# Computed electron affinity, ionisation energy and band gap for a set of films that contain tin

The table below lists the electron affinity, ionisation energy and band gap of 6 films that contain tin, as calculated with PBE in Quantum ESPRESSO.

```
crystal        crystal structure             film  electron affinity (eV)  ionisation energy (eV)  band gap (eV)
SnC(11-20)              wurtzite  5.4 Å, H-capped                   2.067                     5.0          2.948
Ge3Sn(11-20)                 R3m  4.2 Å, H-capped                   3.429                     5.0          1.534
Cd2SnF6(100)              I4/mmm            7.9 Å                   4.279                     5.6          1.369
Si2Ge3Sn(100)             Pmn2_1  8.2 Å, H-capped                   3.436                     4.6          1.194
GeSn(010)                   Imm2  6.6 Å, H-capped                   3.832                     4.6          0.780
SnO2(100)                   I4/m           16.2 Å                   6.481                     7.1          0.659
```

An inverse relation between band gap and electron affinity is observed: a larger band gap mostly goes with a smaller electron affinity. Compare Cd2SnF6(100) and Si2Ge3Sn(100): the band gap is larger for Cd2SnF6(100) (1.369 eV against 1.194 eV), whereas the electron affinity of Cd2SnF6(100) is larger (4.279 eV against 3.436 eV). This does not follow the tendency.